### Crystals that contain tantalum, density and volume per atom

For 6 crystals that contain tantalum I ran rev-vdW-DF2 calculations in CP2K 2026.2 to get the density and volume per atom. The values are in the table. I took the mean atomic mass from the formula, not from the calculations.

| crystal | density (g/cm³) | volume per atom (Å³) | mean atomic mass (u) |
|---|---|---|---|
| Hf4TaNb2C7 (Cm) | 11.675 | 11.83 | 83 |
| TaSiC2 (R3m) | 7.603 | 12.73 | 58 |
| Ba2TaBiO6 (C2/m) | 7.829 | 16.13 | 76 |
| ZrTaS4 (P2/m) | 5.442 | 20.36 | 67 |
| LaTaP2Cl2 (R-3m) | 5.418 | 23.13 | 75 |
| TaGaCd2As4 (Pmm2) | 5.984 | 26.89 | 97 |

On the whole the volume per atom falls as the density rises, with some exceptions. One exception is Ba2TaBiO6: its density is higher than that of TaSiC2 (7.829 g/cm³ against 7.603 g/cm³), yet its volume per atom is larger (16.13 Å³ against 12.73 Å³). I get the lowest density for LaTaP2Cl2 (5.418 g/cm³) and the highest density for Hf4TaNb2C7 (11.675 g/cm³).